Calculated transverse speed of sound and elastic constant C12 of crystals with the cubic perovskite structure

For 12 crystals with the cubic perovskite structure, we calculated the transverse speed of sound and elastic constant C12 with SevenNet-0, using SevenNet. The results are collected in the table below.

```json
[
  {"crystal": "CaRuO3", "transverse speed of sound (km/s)": 2.817, "C12 (GPa)": 148},
  {"crystal": "TaZnO3", "transverse speed of sound (km/s)": 2.727, "C12 (GPa)": 120},
  {"crystal": "SrTiO3", "transverse speed of sound (km/s)": 4.463, "C12 (GPa)": 99},
  {"crystal": "BaTaO3", "transverse speed of sound (km/s)": 3.020, "C12 (GPa)": 98},
  {"crystal": "CaSnO3", "transverse speed of sound (km/s)": 4.092, "C12 (GPa)": 81},
  {"crystal": "SrSnO3", "transverse speed of sound (km/s)": 3.605, "C12 (GPa)": 76},
  {"crystal": "RbZnF3", "transverse speed of sound (km/s)": 2.571, "C12 (GPa)": 48},
  {"crystal": "CsTlF3", "transverse speed of sound (km/s)": 1.630, "C12 (GPa)": 24},
  {"crystal": "CsCdBr3", "transverse speed of sound (km/s)": 1.512, "C12 (GPa)": 17},
  {"crystal": "RbCdBr3", "transverse speed of sound (km/s)": 1.552, "C12 (GPa)": 16},
  {"crystal": "CsTlBr3", "transverse speed of sound (km/s)": 1.227, "C12 (GPa)": 9},
  {"crystal": "CsTlI3", "transverse speed of sound (km/s)": 0.737, "C12 (GPa)": 8}
]
```

The transverse speed of sound ranges from 0.737 km/s for CsTlI3 to 4.463 km/s for SrTiO3. In most cases, the crystal with the higher transverse speed of sound also has the higher elastic constant C12.

Compare CaSnO3 and CaRuO3: CaSnO3 has a higher transverse speed of sound, 4.092 km/s against 2.817 km/s, and still its elastic constant C12 of 81 GPa is lower than the 148 GPa of CaRuO3. For the 6 entries that contain oxygen, the transverse speed of sound averages 3.454 km/s. The remaining entries average 1.538 km/s.